Shear modulus and density of crystals that contain ruthenium

Here are 7 crystals that contain ruthenium, each with its shear modulus and density. The numbers come from calculations with PET-OMat-S, run in UPET.

| crystal | structure | shear modulus (GPa) | density (g/cm³) |
|---|---|---|---|
| Co3Ir4Ru | P2 | 153.6 | 16.5 |
| Ru12WMo3 | Pmm2 | 108.6 | 12.3 |
| Co4Ni2Ru | Cm | 96.4 | 9.5 |
| CuRu3 | Cu3Au type | 91.1 | 11.3 |
| Mg2Ni4RhRuC2 | I4/mmm | 85.3 | 7.2 |
| CoRuB2 | I-4m2 | 84.0 | 8.5 |
| Pt4RuMoSi6 | Pm | 73.9 | 10.7 |

Of all the crystals here, Co3Ir4Ru has the highest shear modulus, at 153.6 GPa. Pt4RuMoSi6 has the lowest, at 73.9 GPa. Look down the table, and a pattern appears. A higher shear modulus generally goes with a higher density. The tendency does not hold for Mg2Ni4RhRuC2 and Pt4RuMoSi6. Of the two, Mg2Ni4RhRuC2 has the higher shear modulus, at 85.3 GPa compared with 73.9 GPa. But its density of 7.2 g/cm³ is lower than the 10.7 g/cm³ of Pt4RuMoSi6.